Values of net spin moments per atom for crystals that contain tellurium

Calculations with PBE in CP2K gave net spin moments per atom for 14 crystals that contain tellurium. The table collects the results. The structures used here come from an earlier relaxation with rev-vdW-DF2. Unlike the other columns, the mean atomic mass follows directly from the formula.

\begin{tabular}{lrr}
\hline
crystal & net moment per atom (μB) & mean atomic mass (u) \\
\hline
CrPtTe4 (P2/m) & 0.459 & 126 \\
FeTe2 (CdI2 type) & 0.451 & 104 \\
ReTe2 (CdI2 type) & 0.354 & 147 \\
VTe2 (P6\_3/mmc) & 0.306 & 102 \\
VMoTe3Se (P3m1) & 0.154 & 101 \\
V2WMoTe8 (P-6m2) & 0.153 & 117 \\
VWTe2Se2 (P3m1) & 0.145 & 108 \\
VWTe3Se (P3m1) & 0.142 & 116 \\
ReWTe4 (P-6m2) & 0.139 & 147 \\
Re2Te3Se (P3m1) & 0.081 & 139 \\
VMo3Te7S (P3m1) & 0.075 & 105 \\
VMo3Te3Se5 (P3m1) & 0.074 & 93 \\
TaCrTe4 (P-6m2) & 0.029 & 124 \\
NbCrTe4 (P2/m) & 0.001 & 109 \\
\hline
\end{tabular}

Across this table, knowing the net spin moment per atom of a crystal says little about its mean atomic mass. At 0.459 μB, CrPtTe4 has the largest net spin moment per atom in the table. At the other end stands NbCrTe4, with 0.001 μB.